Crystals of space group C2/m: minimum direct gap and formation energy

We calculated the minimum direct gap and formation energy of 11 crystals of space group C2/m. The method was PBE+D3(BJ), and the program was SIESTA. The mean atomic mass is derived from the formula of each crystal. It is not an output of the calculations.

| crystal | mean atomic mass (u) | minimum direct gap (eV) | formation energy (eV/atom) |
|---|---|---|---|
| Bi4Sb2Te9 | 148.5 | 0.17 | -0.2040 |
| MgHgS10 | 45.5 | 0.33 | -0.1818 |
| GaTe | 98.7 | 0.90 | -0.3209 |
| Hg6Si2O7 | 91.4 | 1.06 | -1.2764 |
| InSe | 96.9 | 1.15 | -0.5232 |
| Ga2SeS | 62.6 | 1.24 | -0.6732 |
| LiGaCl4 | 36.4 | 3.09 | -1.5090 |
| ZnCd3Cl8 | 57.2 | 3.80 | -1.2437 |
| RbK5I6 | 86.9 | 4.05 | -1.9186 |
| RbK5Br6 | 63.4 | 4.51 | -2.1322 |
| RbK5Cl6 | 41.1 | 5.24 | -2.2851 |

There is an inverse tendency between formation energy and minimum direct gap. Crystals with a higher formation energy mostly show a smaller minimum direct gap. Ga2SeS and Hg6Si2O7 run against this trend. Ga2SeS has the higher formation energy (-0.6732 eV/atom against -1.2764 eV/atom). Yet its minimum direct gap is larger, at 1.24 eV against 1.06 eV.